# Point defects in crystals that contain lanthanum, calculated gap between filled and empty levels and maximum atomic spin moment

The table lists the gap between filled and empty levels and maximum atomic spin moment of 9 point defects in crystals that contain lanthanum. All values were calculated with PBE in CP2K 2026.2. The crystal structures were relaxed beforehand with PBEsol.

```
crystal	crystal structure	defect	gap between filled and empty levels (eV)	max. spin moment of an atom (μB)
LaAlO3	R-3c	Fe-doped, cell of 40 atoms	0.98	4.112
LaBN2	P-1	B vacancy (site 1 of 3), cell of 23 atoms	0.14	0.323
LaGaO3	R-3c	Ga vacancy, cell of 29 atoms	0.00	0.416
La5YO9	Cm	P-doped, cell of 30 atoms	0.24	0.715
LaTaO4	Cmc2_1	N-doped, cell of 24 atoms	0.81	0.799
KLaTi2O6	Pmm2	N-doped, cell of 40 atoms	0.41	0.782
LaYO3	P3m1	25% Zr	0.14	0.380
LaNbSi2O8	I-4m2	Si vacancy (site 1 of 2), cell of 35 atoms	0.41	0.623
LaNbO4	C2/c	N-doped, cell of 24 atoms	0.59	0.811
```

Top of the range in gap between filled and empty levels: Fe-doped LaAlO3, 0.98 eV. Bottom: the Ga vacancy in LaGaO3, 0.00 eV. In most cases, where the maximum atomic spin moment is larger, the gap between filled and empty levels is larger. The trend fails for the Ga vacancy in LaGaO3 against the B vacancy in LaBN2. Maximum atomic spin moment: 0.416 μB and 0.323 μB. Gap between filled and empty levels: 0.00 eV and 0.14 eV. The gap between filled and empty levels of the Ga vacancy in LaGaO3 is smaller despite the larger maximum atomic spin moment.